# The band gaps of crystals that contain cadmium from calculation

I ran PBE0@PBE calculations in GPAW for 14 crystals that contain cadmium, and the table gives their band gaps. Before these calculations, I relaxed the crystal structures with PBE. The mean atomic mass is fixed by the formula of each crystal, so it is not an output of the calculations.

| crystal | band gap (eV) | mean atomic mass (u) |
|---|---|---|
| Cd4HgTe5 (Imm2) | 1.497 | 128.82 |
| Cd4Te3Se (P-43m) | 1.896 | 113.93 |
| Cd2TeS (P-4m2) | 1.901 | 96.12 |
| Cd4Te3S (P-43m) | 1.930 | 108.06 |
| ZnCd4Te5 (Imm2) | 1.957 | 115.30 |
| Cd4TeS3 (P-43m) | 2.199 | 84.18 |
| CdSnO3 (R32) | 2.628 | 55.82 |
| CdS (zinc blende) | 2.638 | 72.23 |
| AlGaCd3SnO8 (Cm) | 2.766 | 48.62 |
| MgCdS2 (R-3m) | 3.026 | 50.21 |
| Mg3Cd3SeS5 (P31m) | 3.339 | 54.12 |
| CdAl2O4 (spinel) | 4.956 | 32.91 |
| ZnAl4CdO8 (F-43m) | 5.490 | 29.55 |
| CdF2 (fluorite) | 5.719 | 50.14 |

At the top of the band gap range is CdF2 with 5.719 eV, and at the bottom is Cd4HgTe5 with 1.497 eV. The mean atomic mass and the band gap tend to move in opposite directions in this set. The tendency does not hold for ZnCd4Te5 and Cd2TeS. With 115.30 u against 96.12 u, ZnCd4Te5 has the higher mean atomic mass, but its band gap, 1.957 eV, is larger than that of Cd2TeS, 1.901 eV. The mean atomic mass hardly differs between MgCdS2 (50.21 u) and CdF2 (50.14 u), while the band gap does: 3.026 eV against 5.719 eV. The mean band gap is 1.897 eV for the 6 crystals that contain tellurium and 3.820 eV for all other crystals in the table.